Table of density of states near the Fermi level and change in volume per atom for point defects in crystals that contain silicon

Below are 9 point defects in crystals that contain silicon. Their density of states near the Fermi level and change in volume per atom were computed at the BEEF-vdW level with VASP 6.6.1.

| crystal | crystal structure | defect | DOS within 0.4 eV of the Fermi level (states/eV per atom) | change in volume (%) |
|---|---|---|---|---|
| PtSi | Pnma | 6.25% Cu | 0.28 | −0.62 |
| AlCo2Si2 | P-3m1 | Ge-doped, cell of 45 atoms | 0.36 | 0.59 |
| Nb2Si3C5 | P3m1 | B-doped, cell of 40 atoms | 0.35 | 0.56 |
| NiSi2 | fluorite | Co-doped, cell of 48 atoms | 0.31 | −0.74 |
| SiTe2 | CdI2 type | 11.1% Au | 0.41 | −0.09 |
| Hf5Si3 | P6_3/mcm | 5% Zr | 0.51 | 0.22 |
| CoSi2 | fluorite | In-doped, cell of 48 atoms | 0.34 | 3.36 |
| HfNi2Si2 | I4/mmm | As-doped, cell of 45 atoms | 0.53 | 0.49 |
| Si4GeC2 | R3m | As-doped, cell of 42 atoms | 0.19 | 0.52 |

Of all the crystals, In-doped CoSi2 has the largest change in volume per atom, with 3.36 %. At the other end stands Co-doped NiSi2, with −0.74 %. Now we compare the change in volume per atom with the density of states near the Fermi level. In this table, no clear relation between them can be seen.